Table of work function, density of states near the Fermi level and mean nearest-neighbour distance for films that contain hafnium

Below are the work function, density of states near the Fermi level and mean nearest-neighbour distance of 9 films that contain hafnium. They were calculated with LDA. The program was VASP 6.6.1.

\begin{tabular}{lrrrrr}
\hline
crystal & crystal structure & film & work function (eV) & DOS within 0.2 eV of the Fermi level (states/eV per atom) & mean nearest-neighbour distance (Å) \\
\hline
Hf2Si(101) & I4/mcm & 10.0 Å & 3.7 & 0.653 & 2.671 \\
Hf7Ta2C9(110) & – & 14 Å, Ta at the surface & 4.7 & 0.320 & 2.227 \\
HfAlAu4(110) & – & 9 Å, Hf at the surface & 4.9 & 0.437 & 2.707 \\
HfTi2N2O(110) & I4mm & 6.5 Å & 2.7 & 0.524 & 2.054 \\
ZrHfRu2(110) & – & 9 Å, Zr at the surface & 4.5 & 0.708 & 2.695 \\
Hf2CN(10-10) & P-3m1 & 8.2 Å & 3.6 & 0.595 & 2.199 \\
HfRu(110) & – & 9 Å, Hf at the surface & 4.7 & 0.588 & 2.678 \\
HfNbN2(11-20) & P-3m1 & 7.5 Å & 4.2 & 0.692 & 2.104 \\
Hf3TiC4(11-20) & R-3m & 8.0 Å & 4.1 & 0.415 & 2.165 \\
\hline
\end{tabular}

Where the mean nearest-neighbour distance is larger, the work function is usually larger too. Compare Hf2Si(101) with HfNbN2(11-20). The mean nearest-neighbour distance is larger for Hf2Si(101) (2.671 Å against 2.104 Å). The work function is smaller for Hf2Si(101) (3.7 eV against 4.2 eV). This runs against the tendency.

HfAlAu4(110) has the largest mean nearest-neighbour distance in the table, at 2.707 Å. HfTi2N2O(110) has the smallest, at 2.054 Å. Hf2Si(101) and HfRu(110) have nearly the same mean nearest-neighbour distance, 2.671 Å and 2.678 Å. Their work function differs clearly, with 3.7 eV against 4.7 eV.